This table gathers calculated values of density and lattice parameter a for 12 crystals of space group P-4m2 that contain sulfur. The calculations used LDA and were run in Quantum ESPRESSO 7.5. The mean atomic mass is set by the formula, not by the calculations. As is usual for LDA, volumes are slightly smaller than measured and densities slightly higher.

```
crystal,density (g/cm³),a (Å),mean atomic mass (u)
MgZnS2,3.2,3.84,38
ZrTiS4,4.0,4.24,45
CdZnS2,4.8,3.88,60
CdHgS2,6.4,4.10,94
CdPbS2,5.6,4.25,96
ZnBeS2,3.6,3.55,35
MgPbS2,4.5,4.18,74
BeCuS2,3.8,3.38,34
MgHgS2,5.2,4.07,72
ZnCd2HgS4,5.7,3.98,77
Zn3CdS4,4.6,3.81,55
BeSnS2,3.9,3.57,48
```

The mean atomic mass and the lattice parameter a broadly rise together: where the mean atomic mass is higher, the lattice parameter a is mostly larger. An exception appears for ZnCd2HgS4 and ZrTiS4, where ZnCd2HgS4 has the higher mean atomic mass (77 u against 45 u) but a smaller lattice parameter a (3.98 Å against 4.24 Å). At the two ends of the lattice parameter a range sit CdPbS2, with 4.25 Å, and BeCuS2, with 3.38 Å. The mean lattice parameter a comes to 3.50 Å across the 3 crystals that contain beryllium, and to 4.04 Å across the others.